**Density, volume per atom and formation energy of crystals that contain nickel**

The table lists density, volume per atom and formation energy for 10 crystals that contain nickel, calculated with r2SCAN in VASP. The mean atomic mass is taken from the formula, not computed.

| crystal | density (g/cm³) | volume per atom (Å³) | mean atomic mass (u) | formation energy (eV/atom) |
|---|---|---|---|---|
| Li3Fe3NiO8 (R-3m) | 4.412 | 9.41 | 25 | −1.7185 |
| Al3NiRh2 (P-3m1) | 7.451 | 12.83 | 58 | −0.9634 |
| HfNi2 (cubic Laves) | 12.194 | 13.43 | 99 | −0.4672 |
| Ni2Pd4Ge2Sn (Pm) | 10.108 | 14.73 | 90 | −0.4199 |
| Co2NiSe4 (spinel) | 6.903 | 16.92 | 70 | −0.3844 |
| Al2Ni (C2/m) | 4.707 | 13.25 | 38 | −0.2914 |
| Ni2PdSi6 (I4/mmm) | 5.174 | 13.99 | 44 | −0.2721 |
| Fe3Ni7PdPt (Pmmm) | 10.346 | 11.77 | 73 | −0.1198 |
| AlNi2Cu3AgSn (Pmm2) | 8.752 | 13.32 | 70 | −0.0592 |
| Fe4Ni4Ir (I4/mmm) | 10.232 | 11.73 | 72 | −0.0524 |

- Sorting by density roughly sorts by mean atomic mass as well, with higher mean atomic masses mostly among crystals of higher density.
- The tendency fails for Al3NiRh2 compared with Co2NiSe4. Its density is higher (7.451 g/cm³ against 6.903 g/cm³), but its mean atomic mass is lower (58 u against 70 u).
- More volume per atom makes Co2NiSe4 less dense than Al3NiRh2 even though its atoms are heavier. The volumes per atom are 16.92 Å³ and 12.83 Å³.
- The highest density belongs to HfNi2, at 12.194 g/cm³, and the lowest density to Li3Fe3NiO8, at 4.412 g/cm³.